# Results for crystals of space group P4/mmm that contain oxygen: band gap and lattice parameter a

For this sheet I ran revPBE calculations in GPAW 26.7.0 on 8 crystals of space group P4/mmm that contain oxygen. The table gives the resulting band gap and lattice parameter a.

```
crystal,band gap (eV),a (Å)
LiAgO,0.00,3.027
AgAuO,0.00,3.389
NaAgO,0.00,3.511
AgHgO,0.00,3.671
CaHfAl2O6,2.20,3.701
SrHfAl2O6,2.16,3.741
HfAl2PbO6,2.21,3.749
BaHfAl2O6,2.07,3.802
```

In this table BaHfAl2O6 has the largest lattice parameter a, 3.802 Å, and LiAgO the smallest, 3.027 Å. Crystals with a larger band gap mostly have a larger lattice parameter a as well. I note an exception in CaHfAl2O6 and BaHfAl2O6: CaHfAl2O6 has the larger band gap (2.20 eV, against 2.07 eV for BaHfAl2O6), while its lattice parameter a of 3.701 Å is smaller than the 3.802 Å of BaHfAl2O6. The 4 crystals that contain aluminium have a mean lattice parameter a of 3.748 Å. For the others the mean is 3.399 Å. I find a steady rise in the lattice parameter a as one element is replaced by the next heavier one in its group: CaHfAl2O6 3.701 Å, SrHfAl2O6 3.741 Å, BaHfAl2O6 3.802 Å.